# Computed band gaps for crystals of space group Pmm2 that contain oxygen

Using PBEsol as implemented in SIESTA 5.4.2, we computed the band gaps of 14 crystals of space group Pmm2 that contain oxygen. The table below summarizes these values. The mean atomic mass in the table is not a calculated result, but follows directly from the chemical formula.

| crystal | mean atomic mass (u) | band gap (eV) |
|---|---|---|
| Ba3ZrTi2O9 | 49.5 | 2.11 |
| Ca2TaBiO6 | 56.6 | 1.55 |
| ScTaPb2O6 | 73.6 | 2.52 |
| VCuSeO | 52.4 | 0.00 |
| CrW2MoO12 | 44.2 | 0.00 |
| Hf2TaGeO8 | 61.5 | 0.00 |
| VAgSeO | 63.4 | 0.00 |
| Ca2LaNbO6 | 40.8 | 2.34 |
| NaVSeO | 42.2 | 0.00 |
| Sr2ZrSnO6 | 48.1 | 3.53 |
| LaTaPb2O6 | 83.0 | 1.74 |
| LiNb2AlO6 | 31.6 | 0.00 |
| ZrHf2TiO8 | 52.0 | 2.29 |
| ZrHfGe2O8 | 45.2 | 0.97 |

With an almost equal mean atomic mass, 52.4 u for VCuSeO and 52.0 u for ZrHf2TiO8, the two crystals still differ clearly in their band gap: 0.00 eV against 2.29 eV. Across these crystals, knowing the mean atomic mass says little about the band gap. The mean band gap is 0.00 eV among the 3 crystals that contain selenium and 1.55 eV among the rest.

It is usual for PBEsol to give band gaps that are smaller than those found by measurement.